We ran PBE calculations in VASP 6.6.1 for 15 point defects in crystals that contain indium and report their change in volume per atom and substitution energy in the following table.

```
crystal     crystal structure                      defect  change in volume (%)  substitution energy (eV)
AlInSbP                   R3m  Se-doped, cell of 28 atoms                  −1.0                     −0.85
AlInS3                    R32  Ge-doped, cell of 30 atoms                  −0.8                      1.23
In2SbP                    R3m  Ge-doped, cell of 28 atoms                  −0.5                      1.15
Ga2InSb2As               P3m1  Sn-doped, cell of 24 atoms                  −0.4                      0.53
GaInP2                   P3m1  Zn-doped, cell of 36 atoms                  −0.4                      0.35
In                      I-43m  Sn-doped, cell of 29 atoms                  −0.1                      0.13
GaInSbP                   R3m  Cd-doped, cell of 28 atoms                   0.1                     −0.26
InN               zinc blende  Sn-doped, cell of 32 atoms                   0.3                     −0.05
In2FeS4                spinel  Cr-doped, cell of 28 atoms                   0.7                      0.06
InCuO2                   R-3m  Sn-doped, cell of 28 atoms                   0.9                      0.46
Ga5InN6                  P3m1   O-doped, cell of 36 atoms                   1.0                     −1.24
InAgSe2                 I-42d  Pb-doped, cell of 32 atoms                   1.3                      0.92
Al3InN4                 Pm-3m   Y-doped, cell of 32 atoms                   1.6                     −2.95
GaInN2                   P3m1  Sn-doped, cell of 36 atoms                   2.2                      1.36
Al2In3P5                  R3m  Sb-doped, cell of 30 atoms                   2.3                      1.07
```

Of all entries, Sb-doped Al2In3P5 has the largest change in volume per atom (2.3 %), while Se-doped AlInSbP has the smallest (−1.0 %). Sorting by the substitution energy does not put the change in volume per atom in any recognisable order here. The mean change in volume per atom is −0.5 % among the 4 crystals that contain antimony and 0.8 % among all others.